For 7 films with (11-20) faces that contain sulfur we ran r2SCAN+rVV10 calculations in VASP 6.6.1. The table shows the resulting minimum direct gap, ionisation energy and electron affinity. Structure relaxation was done beforehand, using PBEsol.

```
crystal            crystal structure                    film  minimum direct gap (eV)  ionisation energy (eV)  electron affinity (eV)
CdHgS2(11-20)                   P3m1                   8.3 Å                     1.69                    6.15                    4.46
GeSnTeS(11-20)                   R3m                   8.3 Å                     0.90                    4.83                    4.02
SnPbTeS(11-20)                   R3m                   6.5 Å                     0.55                    4.45                    4.01
Ge2SnSe2S(11-20)                P3m1                   7.9 Å                     1.04                    4.94                    3.99
Li2Ga2SeS3(11-20)                  –  8 Å, Se at the surface                     2.40                    6.29                    3.89
MgZn2S3(11-20)                   R3m                   7.7 Å                     3.40                    6.51                    3.10
Zn2SeS(11-20)                    R3m                   3.9 Å                     3.10                    6.17                    3.07
```

MgZn2S3(11-20) comes out on top in minimum direct gap, at 3.40 eV, while SnPbTeS(11-20) sits at the bottom with 0.55 eV. On the whole, a larger minimum direct gap goes with a higher ionisation energy in this table. Expect some exceptions. Not every pair follows this. For Zn2SeS(11-20) the minimum direct gap is 3.10 eV and the ionisation energy is 6.17 eV. For Li2Ga2SeS3(11-20) they are 2.40 eV and 6.29 eV. So the larger minimum direct gap here comes with the lower ionisation energy. The 3 crystals that contain tin have a mean minimum direct gap of 0.83 eV. For the others the mean is 2.65 eV.